The table below lists the density and volume per atom of 10 crystals that contain aluminium, calculated at the LAK level with VASP 6.6.1. The mean atomic mass requires no calculation, as it is fixed by the chemical formula.

| crystal | structure | density (g/cm³) | mean atomic mass (u) | volume per atom (Å³) |
|---|---|---|---|---|
| NbAl5 | P6_322 | 3.891 | 38 | 16.202 |
| ScAlN2 | R3m | 3.267 | 25 | 12.701 |
| Al4AsP3 | P-43m | 2.673 | 34 | 21.415 |
| GaAl3N4 | P3m1 | 3.973 | 26 | 10.798 |
| Al3Sb2As | P3m1 | 3.906 | 67 | 28.297 |
| AlGaAsN | P3m1 | 4.636 | 46 | 16.622 |
| Sr2AlBiO6 | Fm-3m | 6.568 | 51 | 12.822 |
| Na2AlBC2 | P-6m2 | 2.403 | 18 | 12.414 |
| Al3InSbAs3 | Ima2 | 4.209 | 68 | 26.745 |
| AlIr | CsCl type | 13.454 | 110 | 13.527 |

The density ranges from 2.403 g/cm³ for Na2AlBC2 to 13.454 g/cm³ for AlIr. In general, a higher mean atomic mass goes along with a higher density in this set. Not all pairs follow the trend. For NbAl5, the mean atomic mass is higher than for GaAl3N4 (38 u against 26 u), while the density of NbAl5 (3.891 g/cm³) is lower than that of GaAl3N4 (3.973 g/cm³). A further exception concerns Al3Sb2As and AlGaAsN: although Al3Sb2As has the higher mean atomic mass (67 u against 46 u), its density of 3.906 g/cm³ is lower than the 4.636 g/cm³ found for AlGaAsN. The lower density of Al3Sb2As compared with AlGaAsN, despite its heavier atoms, follows from its larger volume per atom, which is 28.297 Å³ for Al3Sb2As and 16.622 Å³ for AlGaAsN.